# Crystals of three elements: minimum direct gaps

Listed below are the minimum direct gaps of 15 crystals of three elements, as calculated in VASP 6.6.1 with mBJ. The calculations were performed on crystal structures that had first been relaxed with r2SCAN. Unlike the other columns, the mean atomic mass is not calculated but is determined by the formula alone.

```
crystal                    minimum direct gap (eV)  mean atomic mass (u)
KZnF3 (cubic perovskite)                      8.99                 32.29
SrGeO3 (P6_3mc)                               5.68                 41.65
CsGaO2 (Fd-3m)                                4.96                 58.66
BiOF (Pbcm)                                   4.69                 81.33
Zr3TiO8 (Amm2)                                3.75                 37.46
Tl2CO3 (C2/m)                                 3.60                 78.13
Ti2Bi2O7 (Fd-3m)                              3.44                 56.88
La4PtO8 (Cmmm)                                2.82                 67.59
Ti3GeO8 (Pmmm)                                2.66                 28.69
MgZn3Te4 (Amm2)                               2.39                 91.36
NaMgAs (P4/nmm)                               2.35                 40.74
MgSiAs2 (I-42d)                               1.90                 50.56
MgCd2O3 (P3m1)                                1.88                 49.52
CrW3O12 (Cm)                                  1.76                 49.72
CsSnI3 (cubic perovskite)                     0.72                126.46
```

Among these crystals, the minimum direct gap is largest for KZnF3 (8.99 eV) and smallest for CsSnI3 (0.72 eV). Within this table, the minimum direct gap and the mean atomic mass show no clear relation to each other.